Calculated Young's modulus, volume per atom, longitudinal speed of sound and heat capacity at 300 K, crystals that contain lithium

For 11 crystals that contain lithium, the Young's modulus, volume per atom, longitudinal speed of sound and heat capacity at 300 K were calculated with PBEsol in Quantum ESPRESSO and collected in the table below.

```
crystal	Young's modulus (GPa)	volume per atom (Å³)	longitudinal speed of sound (km/s)	isobaric heat capacity at 300 K (J/(K·mol of atoms))
Na3LiTe2 (Pn-3m)	26.8	29.78	3.39	25
BaLiP (P6_3/mmc)	75.1	24.75	4.64	23
KLiSe (P4/nmm)	41.0	23.61	4.07	24
Na7LiS4 (P-43m)	42.4	22.07	5.34	24
LiInGe (half-Heusler)	88.5	20.62	4.34	24
LiInSi (half-Heusler)	104.0	19.80	5.20	23
LiIn2Ir (Heusler)	116.8	16.67	4.07	24
LiAlAu2 (Heusler)	104.6	14.90	3.73	24
LiAl2Ru (Heusler)	166.5	13.34	6.57	22
LiCu2Si (Heusler)	162.5	11.38	5.93	22
LiF (rock salt)	126.7	7.99	7.29	21
```

A higher Young's modulus tended to go with a smaller volume per atom in this table. LiAl2Ru and LiF did not fit this. The Young's modulus of LiAl2Ru was higher (166.5 GPa against 126.7 GPa), but its volume per atom, 13.34 Å³, was larger than the 7.99 Å³ of LiF. At the two ends of the range of Young's modulus stood LiAl2Ru with 166.5 GPa and Na3LiTe2 with 26.8 GPa.